**Volume per atom and density computed for a set of crystals of two elements**

The values of volume per atom and density shown here for 11 crystals of two elements were obtained from calculations with PBE, run in VASP 6.6.1. The mean atomic mass is not a result of the calculations, but follows directly from the chemical formula.

| crystal | structure | volume per atom (Å³) | mean atomic mass (u) | density (g/cm³) |
|---|---|---|---|---|
| AlH2 | Pnnn | 14.58 | 9.67 | 1.1 |
| Si5P | P-6m2 | 15.95 | 28.57 | 3.0 |
| Ti2Ga3 | P6/mmm | 25.71 | 60.98 | 3.9 |
| Rb3Ir | Cu3Au type | 38.67 | 112.16 | 4.8 |
| CuO2 | fluorite | 9.37 | 31.85 | 5.6 |
| GaTl5 | P6/mmm | 51.75 | 181.94 | 5.8 |
| Rb2Ir | cubic Laves | 32.57 | 121.05 | 6.2 |
| Dy2H | I4/mmm | 21.63 | 108.67 | 8.3 |
| Be3Rh4 | Pm-3m | 12.24 | 62.67 | 8.5 |
| Pt2Te | Pmma | 23.92 | 172.59 | 12.0 |
| Ta2Ru | P6/mmm | 16.84 | 154.32 | 15.2 |

In volume per atom, the table spans from CuO2, at 9.37 Å³, up to GaTl5, at 51.75 Å³. In most pairs of crystals, the one with the larger volume per atom also has the higher mean atomic mass. The comparison of Ti2Ga3 with Ta2Ru runs against the tendency: the volume per atom of Ti2Ga3 is larger (25.71 Å³ against 16.84 Å³), whereas its mean atomic mass is lower (60.98 u against 154.32 u).